For 10 crystals that contain ruthenium the table gives densities of states near the Fermi level. The numbers were calculated with WC, run in SIESTA. The atoms sit where a prior r2SCAN relaxation put them. No calculation is needed for the mean atomic mass, since the formula fixes it.

| crystal | structure | mean atomic mass (u) | DOS within 0.2 eV of the Fermi level (states/eV per atom) |
|---|---|---|---|
| Ba2RuSnO6 | P4/mmm | 59 | 0.34 |
| Nb8Ru | I4/mmm | 94 | 0.92 |
| V7Ru | Im-3m | 57 | 1.41 |
| PtRu7 | Fmm2 | 113 | 0.89 |
| Ba2NbRuO6 | P4/mmm | 56 | 0.33 |
| Pd2Ru3Si3Ge2 | Cmmm | 75 | 0.32 |
| Ti3Ru2Mo | P4/mmm | 74 | 0.70 |
| Ru2Si | P6_3/mmc | 77 | 1.34 |
| ZrRuPb2O6 | Fm-3m | 70 | 0.30 |
| RuSn2 | I4/mcm | 113 | 0.66 |

Sorting by mean atomic mass does not put the density of states near the Fermi level in any recognisable order.